# Cadmium-doped crystals compared by distance to the site's neighbours and change in volume per atom

For 10 cadmium-doped crystals we calculated the distance to the site's neighbours and change in volume per atom with r2SCAN, running the unnamed code, and the results are summarised below.

| crystal | crystal structure | defect | mean distance to neighbours (Å) | change in volume (%) |
|---|---|---|---|---|
| Ti4Bi2O11 | C2/m | Cd-doped, cell of 51 atoms | 2.345 | 0.11 |
| Cu3N | ReO3 type | Cd-doped, cell of 32 atoms | 2.640 | 0.19 |
| TiAg | P4/nmm | Cd-doped, cell of 32 atoms | 2.940 | 0.49 |
| GaInSbN | R3m | Cd-doped, cell of 28 atoms | 2.159 | 0.61 |
| InAg3 | Cu3Au type | Cd-doped, cell of 32 atoms | 2.992 | 0.70 |
| NiSi2 | fluorite | Cd-doped, cell of 48 atoms | 2.513 | 1.29 |
| Zn2SeS | P3m1 | Cd-doped, cell of 36 atoms | 2.555 | 1.44 |
| Cs3K2AgSb2 | R-3m | Cd-doped, cell of 32 atoms | 2.728 | 1.51 |
| Ga2S3 | P6_1 | Cd-doped, cell of 30 atoms | 2.530 | 1.82 |
| AlIn3N4 | P-43m | Cd-doped, cell of 32 atoms | 2.243 | 2.83 |

We see no obvious link between change in volume per atom and distance to the site's neighbours in this set. The largest distance to the site's neighbours belongs to Cd-doped InAg3 (2.992 Å), the smallest distance to the site's neighbours to Cd-doped GaInSbN (2.159 Å).